For this exercise we took 7 crystals with the zinc-blende structure and calculated their lattice parameters a with PBE+TS, using VASP 6.6.1. The results are in the table. The mean atomic mass in the table was not a result of the calculations. It followed directly from the chemical formula.

```
crystal  mean atomic mass (u)  a (Å)
HgSe                    139.8  6.185
GaAs                     72.3  5.718
BN                       12.4  3.602
HgTe                    164.1  6.552
HgS                     116.3  5.934
InAs                     94.9  6.115
BeTe                     68.3  5.642
```

Of all the crystals, HgTe had the largest lattice parameter a (6.552 Å), while BN had the smallest (3.602 Å). When we sorted the crystals by mean atomic mass, the lattice parameter a mostly rose along with it: where the mean atomic mass was higher, the lattice parameter a was usually larger too. The trend breaks for HgS and InAs. Although the mean atomic mass of HgS is higher (116.3 u, compared with 94.9 u for InAs), the lattice parameter a of HgS is smaller (5.934 Å, compared with 6.115 Å). The 3 crystals that contain mercury had a mean lattice parameter a of 6.224 Å. For the other crystals the mean was 5.269 Å.